## Crystals of two elements and their calculated maximum atomic spin moment and density of states near the Fermi level

This table holds calculated values of the maximum atomic spin moment and density of states near the Fermi level for 13 crystals of two elements, obtained with SCAN in GPAW. We use crystal structures that were relaxed beforehand with PBE. Unlike the other values, the mean atomic mass follows from the formula and requires no calculation.

```json
[
  {"crystal": "CoPt", "structure": "CsCl type", "max. spin moment of an atom (μB)": 2.15, "DOS within 0.2 eV of the Fermi level (states/eV per atom)": 0.68, "mean atomic mass (u)": 127.01},
  {"crystal": "FePt", "structure": "P4/mmm", "max. spin moment of an atom (μB)": 3.26, "DOS within 0.2 eV of the Fermi level (states/eV per atom)": 0.60, "mean atomic mass (u)": 125.46},
  {"crystal": "FePt", "structure": "CsCl type", "max. spin moment of an atom (μB)": 3.27, "DOS within 0.2 eV of the Fermi level (states/eV per atom)": 1.09, "mean atomic mass (u)": 125.46},
  {"crystal": "FePd", "structure": "CsCl type", "max. spin moment of an atom (μB)": 3.30, "DOS within 0.2 eV of the Fermi level (states/eV per atom)": 1.04, "mean atomic mass (u)": 81.13},
  {"crystal": "FePd", "structure": "P4/mmm", "max. spin moment of an atom (μB)": 3.22, "DOS within 0.2 eV of the Fermi level (states/eV per atom)": 0.60, "mean atomic mass (u)": 81.13},
  {"crystal": "CoRh", "structure": "P4/mmm", "max. spin moment of an atom (μB)": 1.96, "DOS within 0.2 eV of the Fermi level (states/eV per atom)": 1.02, "mean atomic mass (u)": 80.92},
  {"crystal": "FeGe", "structure": "zinc blende", "max. spin moment of an atom (μB)": 2.72, "DOS within 0.2 eV of the Fermi level (states/eV per atom)": 0.78, "mean atomic mass (u)": 64.24},
  {"crystal": "FeCo", "structure": "CsCl type", "max. spin moment of an atom (μB)": 3.05, "DOS within 0.2 eV of the Fermi level (states/eV per atom)": 0.34, "mean atomic mass (u)": 57.39},
  {"crystal": "FeNi", "structure": "CsCl type", "max. spin moment of an atom (μB)": 3.09, "DOS within 0.2 eV of the Fermi level (states/eV per atom)": 1.27, "mean atomic mass (u)": 57.27},
  {"crystal": "FeNi", "structure": "P4/mmm", "max. spin moment of an atom (μB)": 2.92, "DOS within 0.2 eV of the Fermi level (states/eV per atom)": 0.60, "mean atomic mass (u)": 57.27},
  {"crystal": "TiCo", "structure": "CsCl type", "max. spin moment of an atom (μB)": 1.38, "DOS within 0.2 eV of the Fermi level (states/eV per atom)": 0.53, "mean atomic mass (u)": 53.40},
  {"crystal": "Ni4N", "structure": "Pm-3m", "max. spin moment of an atom (μB)": 0.87, "DOS within 0.2 eV of the Fermi level (states/eV per atom)": 0.79, "mean atomic mass (u)": 49.76},
  {"crystal": "TiAl", "structure": "WC type", "max. spin moment of an atom (μB)": 0.32, "DOS within 0.2 eV of the Fermi level (states/eV per atom)": 0.86, "mean atomic mass (u)": 37.42}
]
```

FePd (CsCl type) has the largest maximum atomic spin moment in the table, 3.30 μB, and TiAl has the smallest, 0.32 μB. The maximum atomic spin moment and the mean atomic mass largely go together: a larger maximum atomic spin moment usually comes with a higher mean atomic mass. The tendency does not hold for FeNi (CsCl type) and CoPt. With 3.09 μB against 2.15 μB, FeNi (CsCl type) has the larger maximum atomic spin moment, yet its mean atomic mass is lower: 57.27 u against 127.01 u.